# Films with (110) faces and their calculated surface energy, work function and mean nearest-neighbour distance

The table summarizes the surface energy, work function and mean nearest-neighbour distance computed for 21 films with (110) faces, using the PBE method as implemented in VASP 6.6.1.

| crystal | crystal structure | film | surface energy (J/m²) | work function (eV) | mean nearest-neighbour distance (Å) |
|---|---|---|---|---|---|
| HoS(110) | rock salt | 3.9 Å | 0.914 | 2.404 | 2.6622 |
| La2CuSi(110) | P4/mmm | 10.3 Å | 0.700 | 3.046 | 3.0132 |
| La2ZnAu(110) | P4/mmm | 8.0 Å | 0.791 | 3.076 | 3.1795 |
| YAu(110) | CsCl type | 10.2 Å | 0.933 | 3.330 | 2.9986 |
| HfN(110) | rock salt | 6.4 Å | 2.711 | 3.521 | 2.1847 |
| Ti2Cd(110) | I4/mmm | 8.1 Å | 1.586 | 3.814 | 2.8006 |
| TaC(110) | rock salt | 6.3 Å | 3.238 | 4.171 | 2.1286 |
| CuSn4(110) | Ccce | 5.7 Å | 0.341 | 4.238 | 2.7125 |
| WSi2(110) | I4/mmm | 9.1 Å | 2.251 | 4.339 | 2.5354 |
| Co(110) | fcc | 12.4 Å | 2.437 | 4.398 | 2.4190 |
| PbTe(110) | rock salt | 7.0 Å | 0.425 | 4.451 | 3.2005 |
| CoRu2Sn(110) | Heusler | 4.4 Å | 1.441 | 4.540 | 2.5122 |
| AlFe(110) | CsCl type | 10.2 Å | 1.937 | 4.557 | 2.4732 |
| Ni2AuSn(110) | Heusler | 4.4 Å | 0.983 | 4.576 | 2.6209 |
| WB(110) | I4_1/amd | 4.4 Å | 2.392 | 4.656 | 2.0461 |
| MoB(110) | I4_1/amd | 5.5 Å | 2.781 | 4.702 | 2.0482 |
| Fe3Pd2Pt(110) | P4/mmm | 5.8 Å | 1.880 | 4.720 | 2.6275 |
| AlCo(110) | CsCl type | 4.0 Å | 2.258 | 4.722 | 2.4718 |
| V(110) | bcc | 12.7 Å | 2.373 | 4.754 | 2.5278 |
| NiCu(110) | P4/mmm | 7.1 Å | 1.841 | 4.801 | 2.4644 |
| WMoSi4(110) | C2/m | 11.9 Å | 2.156 | 4.996 | 2.5694 |

As a general tendency, crystals whose surface energy is higher have a smaller mean nearest-neighbour distance. An exception is provided by WSi2(110) and NiCu(110): WSi2(110) has the higher surface energy (2.251 J/m² against 1.841 J/m²), yet its mean nearest-neighbour distance is larger (2.5354 Å against 2.4644 Å). The largest mean nearest-neighbour distance is found for PbTe(110) (3.2005 Å), the smallest for WB(110) (2.0461 Å). WB(110) and V(110) have nearly the same surface energy (2.392 J/m² and 2.373 J/m²) but clearly different mean nearest-neighbour distances (2.0461 Å and 2.5278 Å).